**Crystals of space group P-43m, maximum atomic spin moment and volume per atom**

For 19 crystals of space group P-43m I computed the maximum atomic spin moment and volume per atom using PBE as implemented in VASP. The values are collected below. Mean atomic masses follow from the formulas and are given here only for comparison.

\begin{tabular}{lrrr}
\hline
crystal & max. spin moment of an atom (μB) & volume per atom (Å³) & mean atomic mass (u) \\
\hline
CdNiAu3Se4 & 0.5 & 25.18 & 119.8 \\
CdNiAg3Se4 & 0.7 & 25.37 & 90.1 \\
Rb4MoS4 & 1.4 & 34.34 & 62.9 \\
MnAlCoMo & 1.0 & 12.66 & 59.2 \\
Co4Cu7Si & 1.1 & 13.79 & 59.1 \\
VMnGaCo & 0.7 & 11.89 & 58.6 \\
VMnGaNi & 0.0 & 12.07 & 58.6 \\
Rb4VS4 & 1.0 & 33.52 & 57.9 \\
VZnFeCo & 0.0 & 11.63 & 57.8 \\
MgVGa2 & 2.5 & 17.75 & 53.7 \\
V4Ni4Si3Sn & 1.2 & 14.53 & 53.5 \\
Co4N & 1.0 & 10.46 & 49.9 \\
V4GaNi4Si3 & 0.8 & 13.89 & 49.4 \\
VMn3Fe4Co4Si4 & 2.8 & 11.06 & 49.2 \\
Fe4N & 2.1 & 11.25 & 47.5 \\
Fe4C & 2.1 & 11.32 & 47.1 \\
MnInF4 & 4.3 & 18.94 & 41.0 \\
MgCu3O4 & 0.5 & 11.87 & 34.9 \\
Li2MgNi & 0.0 & 14.87 & 24.2 \\
\hline
\end{tabular}

As far as I can tell, the maximum atomic spin moment and the mean atomic mass vary independently in this table. Mean maximum atomic spin moment: 0.5 μB over the 6 crystals that contain nickel, 1.6 μB over the rest.